### Outward shift of the neighbours and defect formation energy of point defects in crystals that contain carbon

The table below lists the outward shift of the neighbours and defect formation energy of 10 point defects in crystals that contain carbon, all calculated with PBE in VASP.

```json
[
  {"crystal": "HfTaNbC3", "crystal structure": "I4mm", "defect": "C vacancy (next to 1 Hf, 1 Nb and 4 Ta), cell of 29 atoms", "mean outward shift of neighbours (Å)": 0.102, "defect formation energy (eV)": 0.5},
  {"crystal": "ZrHfCN", "crystal structure": "R3m", "defect": "N vacancy, cell of 27 atoms", "mean outward shift of neighbours (Å)": 0.064, "defect formation energy (eV)": 2.9},
  {"crystal": "Zr4AlGaC2", "crystal structure": "P-6m2", "defect": "Zr vacancy (site 2 of 2), cell of 31 atoms", "mean outward shift of neighbours (Å)": 0.140, "defect formation energy (eV)": 5.5},
  {"crystal": "Hf2CN", "crystal structure": "R-3m", "defect": "N-on-C antisite, cell of 28 atoms", "mean outward shift of neighbours (Å)": 0.017, "defect formation energy (eV)": -1.4},
  {"crystal": "NbSiC2", "crystal structure": "P6_3mc", "defect": "Si vacancy, cell of 31 atoms", "mean outward shift of neighbours (Å)": 0.206, "defect formation energy (eV)": 4.0},
  {"crystal": "Si8GeC3", "crystal structure": "Cm", "defect": "Ge-on-C antisite (site 1 of 3), cell of 36 atoms", "mean outward shift of neighbours (Å)": 0.373, "defect formation energy (eV)": 0.1},
  {"crystal": "MoSiC2", "crystal structure": "P6_3mc", "defect": "Mo vacancy, cell of 31 atoms", "mean outward shift of neighbours (Å)": 0.146, "defect formation energy (eV)": 2.4},
  {"crystal": "Si2SnC3", "crystal structure": "P3m1", "defect": "C-on-Si antisite (site 2 of 2), cell of 24 atoms", "mean outward shift of neighbours (Å)": -0.178, "defect formation energy (eV)": 4.7},
  {"crystal": "HfTa2C3", "crystal structure": "P-3m1", "defect": "Hf vacancy, cell of 23 atoms", "mean outward shift of neighbours (Å)": 0.057, "defect formation energy (eV)": 6.0},
  {"crystal": "Si4SnC5", "crystal structure": "I-4m2", "defect": "Sn vacancy, cell of 49 atoms", "mean outward shift of neighbours (Å)": -0.095, "defect formation energy (eV)": 3.3}
]
```

Of the crystals in the table, the Hf vacancy in HfTa2C3 has the highest defect formation energy, at 6.0 eV, and the N-on-C antisite in Hf2CN has the lowest defect formation energy, at −1.4 eV. Knowing the outward shift of the neighbours of a crystal here tells us little about its defect formation energy. Each defect is neutral, and its energy is computed for atoms exchanged with the pure elements.